Using Tersoff calculations run in LAMMPS 22 Jul 2025, the surface energy and mean nearest-neighbour distance were determined for 6 films that contain carbon. The results are shown below.

```
crystal	crystal structure	film	surface energy (J/m²)	mean nearest-neighbour distance (Å)
Si9C(11-20)	R3m	7.4 Å	1.03	2.1602
Si7C(010)	Cm	9.1 Å	1.14	2.0865
Si3C(11-20)	R3m	16.5 Å	1.22	2.0067
Si2C(10-10)	P-3m1	8.3 Å	1.56	1.8837
Si2C3(001)	C2/m	8.4 Å	2.18	1.6724
SiC2(11-20)	P-3m1	7.3 Å	1.42	1.6085
```

At 2.1602 Å, the mean nearest-neighbour distance of Si9C(11-20) is largest among these crystals, and at 1.6085 Å, that of SiC2(11-20) is smallest. On the whole, the surface energy runs against the mean nearest-neighbour distance, with crystals of larger mean nearest-neighbour distance mostly showing a lower surface energy. A counterexample is provided by Si2C(10-10), whose mean nearest-neighbour distance of 1.8837 Å is larger than the 1.6085 Å of SiC2(11-20), while its surface energy of 1.56 J/m² is higher than that of SiC2(11-20), which is 1.42 J/m².